This memo covers 12 crystals of three elements. Their Grüneisen parameter and bulk modulus were calculated with Quantum ESPRESSO using PBEsol, and the results are tabulated below.

\begin{tabular}{lrrr}
\hline
crystal & structure & Grüneisen parameter at 300 K & bulk modulus (GPa) \\
\hline
BaNaP & P-62m & 1.386 & 36.54 \\
GaAlAs2 & R3m & 0.679 & 70.65 \\
Y4Se3S & Pm-3m & 1.994 & 91.59 \\
LiGa2Pd & Heusler & 2.043 & 100.54 \\
RbLaO2 & R-3m & 1.451 & 71.64 \\
BeSO4 & I-4 & 0.546 & 32.09 \\
Sc2SbP & P4/mmm & 1.804 & 84.67 \\
Mg2TeSe & Cm & 0.324 & 40.70 \\
CuScO2 & P6\_3/mmc & 0.375 & 149.53 \\
CoRuSi2 & P4/mmm & 2.494 & 255.49 \\
TiAlPd2 & Heusler & 2.370 & 175.97 \\
ZrSiSe & P4/nmm & 1.461 & 116.97 \\
\hline
\end{tabular}

There is a general tendency for the Grüneisen parameter to be larger where the bulk modulus is higher. CuScO2 and RbLaO2 are an exception: the bulk modulus of CuScO2 is higher (149.53 GPa against 71.64 GPa), but its Grüneisen parameter of 0.375 is smaller than that of RbLaO2 (1.451). The bulk modulus ranges from 32.09 GPa for BeSO4 to 255.49 GPa for CoRuSi2.